# Minimum optical phonon frequency and mean nearest-neighbour distance across crystals of space group P4/mmm

Each row is one of 16 crystals of space group P4/mmm, with its calculated minimum optical phonon frequency and mean nearest-neighbour distance. The method was MACE-MPA-0, and the program was MACE 0.3.16.

| crystal | min. optical phonon at Γ (cm⁻¹) | mean nearest-neighbour distance (Å) |
|---|---|---|
| MnFe2Co9 | 100 | 2.5086 |
| TiCdCo6C2 | 92 | 2.0420 |
| Ba3Zr2TaO9 | 66 | 2.2646 |
| BaSr2Ru3O9 | 64 | 2.1574 |
| Y8Te3SO8 | -48 | 2.4692 |
| CuPbTe2 | -86 | 3.0703 |
| Ca2Cr2O5 | -98 | 2.0882 |
| KGdSn2O6 | -98 | 2.1948 |
| NbAlPb2O6 | -100 | 2.1176 |
| Ba2NbFeO6 | -113 | 2.1808 |
| BaCaO2 | -179 | 2.6314 |
| Li2NbSbO6 | -221 | 2.1111 |
| TaPb2BiO6 | -248 | 2.2328 |
| YSc2AlO6 | -283 | 2.1782 |
| SrSc2TiO6 | -328 | 2.1435 |
| Pb2BiPO6 | -575 | 2.0910 |

At the top for minimum optical phonon frequency stands MnFe2Co9, with 100 cm⁻¹. At the bottom stands Pb2BiPO6, with -575 cm⁻¹. Across these rows, minimum optical phonon frequency and mean nearest-neighbour distance vary without a clear pattern. The crystals that contain oxygen, 13 of them, have a mean minimum optical phonon frequency of -166 cm⁻¹. For those that do not, it is 35 cm⁻¹.

Where the table gives a negative frequency, that mode is imaginary. So the structure is not stable in the form shown. Some of these crystals exist only on paper. Calculations of this kind do not show which ones can be made.